This memo covers 9 carbon vacancies in crystals that contain carbon. For each, outward shift of the neighbours, defect formation energy and maximum shift of a host atom were calculated with PET-OMAD-S, using UPET.

```
crystal,crystal structure,defect,mean outward shift of neighbours (Å),defect formation energy (eV),max. shift of a host atom (Å)
TaSiC2,R3m,"C vacancy (next to 3 Si and 1 Ta), cell of 27 atoms",-0.079,1.369,0.36
NbSiC2,R3m,"C vacancy (3-fold site), cell of 27 atoms",0.015,1.381,0.33
SiC,P6_3mc,"C vacancy (site 3 of 3), cell of 47 atoms",0.074,3.212,0.08
Nb2SnC,P6_3/mmc,"C vacancy, cell of 31 atoms",-0.009,2.318,0.03
HfSiC2,P3m1,"C vacancy (next to 1 Hf and 3 Si), cell of 31 atoms",0.054,0.975,0.20
Ta2C,CdI2 type,"C vacancy, −1.5% biaxial strain in the (0001) plane, cell of 26 atoms",0.029,2.422,0.04
HfTaC2,P4/mmm,"C vacancy (next to 4 Hf and 2 Ta), cell of 31 atoms",0.071,1.448,0.12
Si4SnC5,R3m,"C vacancy (site 4 of 5), cell of 29 atoms",-0.061,-0.740,0.15
TaWC,P3m1,"C vacancy, cell of 26 atoms",0.023,1.865,0.03
```

The C vacancy in SiC has the highest defect formation energy in the table, at 3.212 eV. The C vacancy in Si4SnC5 has the lowest, at -0.740 eV. Sorting by defect formation energy roughly reverses the order by maximum shift of a host atom. A higher defect formation energy mostly means a smaller maximum shift of a host atom. The C vacancy in SiC and the C vacancy in TaWC do not fit. With 3.212 eV against 1.865 eV, the C vacancy in SiC has the higher defect formation energy. Its maximum shift of a host atom, 0.08 Å, is nonetheless larger than that of the C vacancy in TaWC, 0.03 Å.